Calculations with HSE06@PBE in GPAW yield the maximum atomic spin moment and gap between filled and empty levels of the 7 point defects in crystals that contain sodium in the table. The geometries come from an earlier relaxation with PBE.

```
crystal    crystal structure                        defect  max. spin moment of an atom (μB)  gap between filled and empty levels (eV)
Na2SO4                  Fddd   S vacancy, cell of 27 atoms                              0.91                                     3.112
NaAuF4                I4/mcm    Sn-doped, cell of 24 atoms                              0.58                                     2.567
KNaBr2F8                I422  Br vacancy, cell of 23 atoms                              0.36                                     2.546
Cs2NaYF6               Fm-3m                       8.33% S                              0.45                                     1.871
Na2ZnSe2                Ibam                         25% N                              0.26                                     1.233
Cs2Na2TeS               P4mm    As-doped, cell of 24 atoms                              0.26                                     1.009
NaLiC2                  Imm2    Be-doped, cell of 32 atoms                              0.07                                     0.614
```

Crystals with a larger maximum atomic spin moment tend to have a larger gap between filled and empty levels as well. A counterexample is Cs2NaYF6 with 8.33% S, whose maximum atomic spin moment of 0.45 μB is larger than the 0.36 μB of the Br vacancy in KNaBr2F8, while its gap between filled and empty levels, 1.871 eV, is smaller than the 2.546 eV found for the Br vacancy in KNaBr2F8. Of the crystals listed, the S vacancy in Na2SO4 has the largest maximum atomic spin moment, at 0.91 μB, and Be-doped NaLiC2 the smallest maximum atomic spin moment, at 0.07 μB.